This section collects effective hole mass, band gap and effective electron mass for 8 crystals that contain phosphorus. All values are my own PBE+D3(BJ) results from VASP. Before these calculations, I relaxed all structures with PBE. I cannot tell from these calculations whether every crystal listed can be made, and some are known only on paper.

| crystal | hole mass (mₑ) | band gap (eV) | electron mass (mₑ) |
|---|---|---|---|
| Mg2Ge2As3P (C2) | 0.2 | 0.78 | 0.08 |
| AlInBAs2P (C222_1) | 0.2 | 0.50 | 0.13 |
| MgGeAsP (I2_12_12_1) | 0.2 | 1.05 | 0.11 |
| Mg2Ge2AsP3 (C2) | 0.2 | 1.31 | 0.14 |
| Al2InP3 (P3m1) | 0.3 | 1.35 | 0.36 |
| Al5Sb2As2P (Cm) | 0.3 | 0.99 | 0.36 |
| Al4AsP3 (R3m) | 0.3 | 1.34 | 0.33 |
| K5Sr2P3 (Fmmm) | 0.6 | 0.44 | 0.18 |

- Taking only the 4 crystals that contain aluminium, the mean effective electron mass is 0.29 mₑ, compared with 0.13 mₑ for all other entries.
- Where the effective hole mass is larger, the effective electron mass tends to be larger too.
- K5Sr2P3 goes against this. Its effective hole mass is larger than that of Al2InP3 (0.6 mₑ against 0.3 mₑ), yet its effective electron mass is smaller (0.18 mₑ against 0.36 mₑ).